**Crystals that contain tellurium: band gaps**

This table holds calculated values for 6 crystals that contain tellurium. It gives their band gaps. TASK in GPAW was used. Before these calculations, the structures were relaxed with HSE06+D3. The calculations do not give the mean atomic mass. The formula does.

\begin{tabular}{lrr}
\hline
crystal & mean atomic mass (u) & band gap (eV) \\
\hline
Ga2Te5 (C2/m) & 111.06 & 0.88 \\
AlGa3Te10 (P1) & 108.01 & 1.02 \\
AlGaTe5 (Cm) & 104.96 & 1.25 \\
Al3GaTe10 (P1) & 101.90 & 1.41 \\
Al2Te5 (C2/m) & 98.85 & 1.82 \\
Te2C (rutile) & 89.07 & 1.97 \\
\hline
\end{tabular}

The band gap is largest for Te2C (1.97 eV) and smallest for Ga2Te5 (0.88 eV). The order by the mean atomic mass is the exact reverse of the order by the band gap.